PBEsol calculations in GPAW gave the density and effective electron mass listed here for 8 crystals that contain germanium.

| crystal | structure | density (g/cm³) | electron mass (mₑ) |
|---|---|---|---|
| ZrGeO4 | P4/nbm | 6.148 | 0.976 |
| Ge2SiN4 | P2_1/m | 4.588 | 0.331 |
| Cs2GeF6 | Fm-3m | 4.203 | 0.644 |
| Si3GeO8 | C2 | 2.711 | 0.602 |
| Ti3GeO8 | Immm | 4.680 | 0.839 |
| Si15Ge | Amm2 | 2.527 | 0.261 |
| HfGeSO2 | P4/mmm | 6.327 | 0.166 |
| ZrTiGe2O6 | P4/mmm | 5.076 | 0.279 |

The largest effective electron mass belongs to ZrGeO4 at 0.976 mₑ, the smallest effective electron mass to HfGeSO2 at 0.166 mₑ. Across these crystals, effective electron mass and density do not follow each other in any clear way.